### Table of volume per atom, band gap and density for crystals that contain sulfur

PBEsol calculations in VASP supply the volume per atom, band gap and density for the 8 crystals that contain sulfur of this table. Mean atomic masses come from the chemical formulas, not from the calculations.

| crystal | volume per atom (Å³) | mean atomic mass (u) | band gap (eV) | density (g/cm³) |
|---|---|---|---|---|
| Mg2TeS (P6_3mc) | 27.480 | 52.1 | 1.4 | 3.1 |
| Mg3Te2S (P-3m1) | 22.843 | 60.0 | 0.4 | 4.4 |
| LaLuS2 (P4/mmm) | 21.826 | 94.5 | 0.0 | 7.2 |
| Al4TeS3 (Pm-3m) | 19.084 | 41.5 | 0.0 | 3.6 |
| Ti4CS (I-4m2) | 14.992 | 39.3 | 0.0 | 4.3 |
| Cu2HgGeTe2S2 (Fmm2) | 23.590 | 90.0 | 0.0 | 6.3 |
| Y2Ni3S2 (R-3m) | 16.318 | 59.7 | 0.0 | 6.1 |
| InAuSeS (R3m) | 20.274 | 105.7 | 0.0 | 8.7 |

A larger band gap mostly goes with a larger volume per atom. One exception is Mg3Te2S. It has a larger band gap than Cu2HgGeTe2S2, 0.4 eV against 0.0 eV, but a smaller volume per atom, 22.843 Å³ against 23.590 Å³. For the 4 crystals that contain tellurium, the mean volume per atom comes to 23.249 Å³. For the others it comes to 18.352 Å³.